The formation energy and band gap shown in the table for 12 crystals that contain oxygen are not measured but computed, using PBE as implemented in Quantum ESPRESSO 7.5. While the other values are calculated, the mean atomic mass simply follows from the chemical formula of each crystal.

| crystal | structure | formation energy (eV/atom) | mean atomic mass (u) | band gap (eV) |
|---|---|---|---|---|
| Sr2Au3Sb3O8 | R32 | -1.0220 | 78.7 | 0.00 |
| Ba3Hf2TaO9 | P4/mmm | -3.1798 | 72.9 | 0.00 |
| LuYO3 | P6_3/mmc | -3.5669 | 62.4 | 3.45 |
| LuGaO3 | I4/mcm | -2.5418 | 58.5 | 3.66 |
| MgCr4FeO8 | Imm2 | -1.9971 | 29.7 | 0.00 |
| Ti2Sn3O10 | Cmm2 | -2.1198 | 40.8 | 1.81 |
| Sn3PbO8 | Cmmm | -1.4049 | 57.6 | 0.00 |
| ZrTiO4 | P2_1/c | -3.1748 | 33.8 | 2.18 |
| SrZrRuPbO6 | Pmmm | -2.0939 | 58.3 | 0.00 |
| YNbO4 | Cmmm | -3.0103 | 41.0 | 2.28 |
| Ba2SnPbO6 | Fm-3m | -1.9052 | 69.7 | 0.00 |
| NbGeO4 | R-3m | -1.7454 | 38.3 | 0.00 |

On the whole, the band gap and the formation energy move in opposite directions: where the band gap is larger, the formation energy is mostly lower, with some exceptions. A counterexample is provided by Ti2Sn3O10, whose band gap of 1.81 eV is larger than the 0.00 eV of Ba3Hf2TaO9, while its formation energy (-2.1198 eV/atom) is nevertheless higher than the -3.1798 eV/atom of Ba3Hf2TaO9. The formation energy ranges from -3.5669 eV/atom for LuYO3 up to -1.0220 eV/atom for Sr2Au3Sb3O8, so these two crystals mark the lowest and the highest formation energy in the table.